Worked example: shear modulus, mean nearest-neighbour distance and elastic constant C11 for crystals that contain tellurium

We consider 11 crystals that contain tellurium. For each of them, shear modulus, mean nearest-neighbour distance and elastic constant C11 were calculated with r2SCAN+rVV10, using VASP 6.6.1.

```
crystal             shear modulus (GPa)  mean nearest-neighbour distance (Å)  C11 (GPa)
InGeTe3 (P-31m)                      15                                 2.63       78.3
Bi2Te2Se (R-3m)                      19                                 3.06       75.9
HgTe (zinc blende)                   13                                 2.83       52.4
WTe2 (P6_3/mmc)                      32                                 2.72      139.1
CdTe (wurtzite)                      13                                 2.82       60.5
MgCdHgTe3 (P3m1)                     13                                 2.81       64.2
EuTe (rock salt)                     25                                 3.25      105.2
MoTeSe (R3m)                         30                                 2.60      153.9
MoTe2 (P6_3/mmc)                     30                                 2.72      128.8
Tl2Te5 (I4/m)                        14                                 2.93       41.1
InSiTe3 (P-31m)                      16                                 2.57       81.6
```

Next we compare the elastic constant C11 with the shear modulus. Crystals with a higher elastic constant C11 mostly have a higher shear modulus as well. An example against the trend is CdTe compared with Tl2Te5. With 60.5 GPa against 41.1 GPa, CdTe has the higher elastic constant C11. Its shear modulus, however, is lower: 13 GPa against 14 GPa. The highest elastic constant C11 in the table belongs to MoTeSe, at 153.9 GPa. The lowest belongs to Tl2Te5, at 41.1 GPa.